Calculated values for crystals that contain phosphorus: formation energy and mean nearest-neighbour distance

Here we turn to 10 crystals that contain phosphorus. Their formation energy and mean nearest-neighbour distance, as listed in the table, come from calculations with MACE-MPA-0 performed in MACE 0.3.16.

| crystal | formation energy (eV/atom) | mean nearest-neighbour distance (Å) |
|---|---|---|
| CaLi2MgAsPO8 (P3) | -2.45 | 1.7740 |
| Al3B3AsP5 (Pmm2) | -0.21 | 2.1198 |
| Be3InAs2P (P-6m2) | -0.05 | 2.3075 |
| MnPtP (P-62m) | -0.43 | 2.4058 |
| AlGa2In2P5 (R3m) | -0.36 | 2.4224 |
| Na3Cu3P2 (Pmmm) | 0.13 | 2.4697 |
| Ga2In4Sb3P3 (Cm) | -0.18 | 2.5635 |
| Eu3Zn6As4P2 (C2/m) | -0.71 | 2.5983 |
| Ca4SbPO (Amm2) | -1.68 | 2.6224 |
| Sc2GaP3 (P-6m2) | -0.85 | 2.6328 |

Within this set, Sc2GaP3 shows the largest mean nearest-neighbour distance and CaLi2MgAsPO8 the smallest. No clear relation between formation energy and mean nearest-neighbour distance emerges from this table.